Computed maximum instantaneous d-shell moment and maximum lasting d-shell moment of crystals of two elements

This table collects calculated maximum instantaneous d-shell moment and maximum lasting d-shell moment for 15 crystals of two elements. The method throughout is PBEsol+DMFT, and the program is w2dynamics. Before these calculations, the structures had been relaxed with another method, PBEsol. The DMFT results are for the paramagnetic state at 600 K.

| crystal | structure | max. instantaneous moment of a d shell (μB) | max. lasting moment of a d shell (μB) |
|---|---|---|---|
| CrPt3 | Cu3Au type | 3.63 | 3.347 |
| Al3Fe5 | Cmmm | 2.44 | 2.067 |
| Ni3Sn | Cu3Au type | 0.98 | 0.089 |
| VAu2 | Immm | 2.76 | 2.249 |
| NiAu | R-3m | 1.02 | 0.439 |
| MoN | P6_3mc | 1.65 | 0.096 |
| MnFe3 | Fm-3m | 2.67 | 1.900 |
| Cr3Se4 | P-1 | 3.58 | 3.350 |
| CrCu5 | Cmmm | 4.14 | 4.015 |
| MnTe | zinc blende | 4.31 | 4.248 |
| MnGe | P2_13 | 2.29 | 1.273 |
| CrPd3 | Cu3Au type | 4.26 | 4.143 |
| CoNi | WC type | 1.65 | 0.925 |
| TaMo | CsCl type | 1.73 | 0.036 |
| Co3Pt2 | P-3m1 | 1.76 | 1.181 |

Of the crystals listed, MnTe has the largest maximum lasting d-shell moment, at 4.248 μB, and TaMo has the smallest maximum lasting d-shell moment, at 0.036 μB. As a rule, crystals with a larger maximum instantaneous d-shell moment also have a larger maximum lasting d-shell moment, though the tendency is not strict. One exception is TaMo. Its maximum instantaneous d-shell moment is larger than that of NiAu (1.73 μB against 1.02 μB), yet its maximum lasting d-shell moment is smaller (0.036 μB against 0.439 μB). Of the crystals listed, 4 contain chromium. Their mean maximum lasting d-shell moment is 3.714 μB, while that of the others is 1.318 μB.